The table below lists the Fermi velocity and formation energy of 12 crystals that contain titanium. All values were calculated with PBEsol in Quantum ESPRESSO 7.5.

```
crystal  structure  mean Fermi velocity (×10⁵ m/s)  formation energy (eV/atom)
TiNiCuW      F-43m                             2.1                        0.14
TiVFe2      P4/mmm                             2.5                       -0.30
TiWN2         P3m1                             2.6                       -0.90
Ti2ZnPd     P4/mmm                             2.7                       -0.36
MgTiPd2     P4/mmm                             3.2                       -0.63
TiZn2Co    Heusler                             3.6                       -0.14
TiNb          Cmmm                             3.7                        0.03
TiMoSeS       P3m1                             3.8                       -0.84
Ti2MnIr     P4/mmm                             3.8                       -0.70
TiVSi2        Immm                             4.1                       -0.50
TiNbMo2       Imm2                             4.4                       -0.13
TiTaMo2       Pmmm                             4.8                       -0.07
```

Sorting the crystals by formation energy did not bring them into any recognisable order of Fermi velocity.